We consider 10 crystals of space group P2/m. Their volume per atom, lattice parameter b, formation energy and density were calculated with GPAW at the LDA level and are listed below. Calculations such as these say nothing about whether each crystal can be made, and some of the crystals exist only on paper.

```json
[
  {"crystal": "TaW5", "volume per atom (Å³)": 15.597, "b (Å)": 4.45, "formation energy (eV/atom)": -0.062, "density (g/cm³)": 19.52},
  {"crystal": "Nb2WMo", "volume per atom (Å³)": 15.960, "b (Å)": 4.48, "formation energy (eV/atom)": -0.078, "density (g/cm³)": 12.11},
  {"crystal": "TaMo5", "volume per atom (Å³)": 15.314, "b (Å)": 4.42, "formation energy (eV/atom)": -0.069, "density (g/cm³)": 11.94},
  {"crystal": "TaNb5", "volume per atom (Å³)": 17.049, "b (Å)": 4.57, "formation energy (eV/atom)": -0.005, "density (g/cm³)": 10.48},
  {"crystal": "NbRuN2", "volume per atom (Å³)": 9.688, "b (Å)": 3.15, "formation energy (eV/atom)": -0.581, "density (g/cm³)": 9.51},
  {"crystal": "CeAlGaCu3", "volume per atom (Å³)": 15.280, "b (Å)": 4.09, "formation energy (eV/atom)": -0.344, "density (g/cm³)": 7.74},
  {"crystal": "NbCrC", "volume per atom (Å³)": 11.348, "b (Å)": 2.95, "formation energy (eV/atom)": -0.308, "density (g/cm³)": 7.65},
  {"crystal": "YAlIn2N4", "volume per atom (Å³)": 11.708, "b (Å)": 3.25, "formation energy (eV/atom)": -0.762, "density (g/cm³)": 7.12},
  {"crystal": "CoPtRuMoSi8", "volume per atom (Å³)": 14.472, "b (Å)": 3.58, "formation energy (eV/atom)": -0.317, "density (g/cm³)": 6.46},
  {"crystal": "PtSnS4", "volume per atom (Å³)": 19.409, "b (Å)": 3.70, "formation energy (eV/atom)": -0.339, "density (g/cm³)": 6.30}
]
```

The largest lattice parameter b is found for TaNb5 and the smallest for NbCrC. In general, a larger volume per atom goes together with a larger lattice parameter b. PtSnS4 and TaW5 form an exception: with volume per atom values of 19.409 Å³ and 15.597 Å³, the lattice parameter b of PtSnS4 (3.70 Å) is smaller than that of TaW5 (4.45 Å). Separating the 3 crystals that contain tantalum from the others gives mean lattice parameters b of 4.48 Å and 3.60 Å, respectively.